# Density and volume per atom of crystals of space group P6_3/mcm: calculated values

The table lists the density and volume per atom of 12 crystals of space group P6_3/mcm, as calculated at the PET-OMAD-S level with UPET. The mean atomic mass is not a result of the calculations but follows directly from the chemical formula.

| crystal | mean atomic mass (u) | density (g/cm³) | volume per atom (Å³) |
|---|---|---|---|
| Hf5Ga3 | 137.70 | 12.0 | 19.102 |
| Ta5As6 | 123.12 | 11.4 | 17.943 |
| Zr5Sb4 | 104.80 | 8.1 | 21.509 |
| Zr5CuSn3 | 97.31 | 7.9 | 20.496 |
| Zr5Sn3Se | 99.02 | 7.8 | 20.955 |
| Ti5Ge3 | 57.15 | 6.1 | 15.658 |
| Sr5Bi3 | 133.13 | 5.9 | 37.200 |
| Ca5Bi3 | 103.42 | 5.5 | 31.406 |
| Y5Ga3 | 81.71 | 5.4 | 25.280 |
| Ti3V2Si3 | 41.22 | 4.9 | 14.035 |
| Sr6GaN5 | 55.46 | 4.5 | 20.363 |
| Ca5As3H | 47.35 | 3.6 | 22.092 |

Among the crystals listed, the density is highest for Hf5Ga3, at 12.0 g/cm³, and lowest for Ca5As3H, at 3.6 g/cm³. The mean atomic mass and the density are found to rise together in most cases.

Not every pair fits. For Sr5Bi3 the mean atomic mass is 133.13 u and the density is 5.9 g/cm³. For Zr5CuSn3 they are 97.31 u and 7.9 g/cm³. The density of Sr5Bi3 is lower, although its mean atomic mass is higher. That Sr5Bi3 is less dense than Zr5CuSn3 while having heavier atoms is accounted for by the volume per atom alone. It is 37.200 Å³ for Sr5Bi3 and 20.496 Å³ for Zr5CuSn3, and density is the mean atomic mass divided by this volume. For Ca5Bi3 relative to Ti5Ge3, too, the tendency is not observed. With 103.42 u against 57.15 u, the mean atomic mass of Ca5Bi3 is higher, whereas its density of 5.5 g/cm³ is lower than the value of 6.1 g/cm³ found for Ti5Ge3. The volume per atom of Ca5Bi3 is 31.406 Å³, against 15.658 Å³ for Ti5Ge3. Because density is the mean atomic mass divided by the volume per atom, this larger volume makes Ca5Bi3 the less dense crystal, even though its atoms are the heavier.